Calculations with PBE0@PBE in GPAW 26.7.0 were carried out for 12 films that contain fluorine, and the resulting electron affinity, minimum direct gap and ionisation energy are tabulated below. The geometries were taken from an earlier relaxation carried out with PBE.

```
crystal	crystal structure	film	electron affinity (eV)	minimum direct gap (eV)	ionisation energy (eV)
HfAlN2F(11-20)	P-6m2	6.6 Å	3.48	1.929	5.408
CsLaNF(11-20)	R3m	3.9 Å	0.76	2.512	3.260
SnF2(001)	P4_12_12	19.3 Å	2.00	5.511	7.007
Ca2HF3(010)	–	8 Å, H at the surface	1.12	6.016	6.581
CaCdF4(100)	Pmmn	5.8 Å	2.41	6.500	8.910
Sr2ClF3(11-20)	R3m	8.3 Å	0.84	7.144	7.988
Ca2PbF6(10-10)	P-3m1	7.0 Å	1.68	7.178	8.500
MgZnF4(100)	Cmmm	6.7 Å	3.98	7.553	11.443
KF(001)	rock salt	13.5 Å	0.40	7.778	8.178
MgF2(001)	Pa-3	10.0 Å	2.05	8.443	10.491
CaF2(010)	–	8 Å, F at the surface	1.46	8.719	10.179
NaYF4(11-20)	R-3m	3.9 Å	1.10	9.494	10.510
```

As a rule, though not without exceptions, the minimum direct gap is larger for those crystals whose ionisation energy is higher. The trend does not hold for MgZnF4(100) and CaF2(010): although MgZnF4(100) has the higher ionisation energy of the two (11.443 eV against 10.179 eV), its minimum direct gap of 7.553 eV is smaller than the 8.719 eV of CaF2(010). Of the crystals listed, MgZnF4(100) has the highest ionisation energy (11.443 eV), while CsLaNF(11-20) has the lowest ionisation energy (3.260 eV).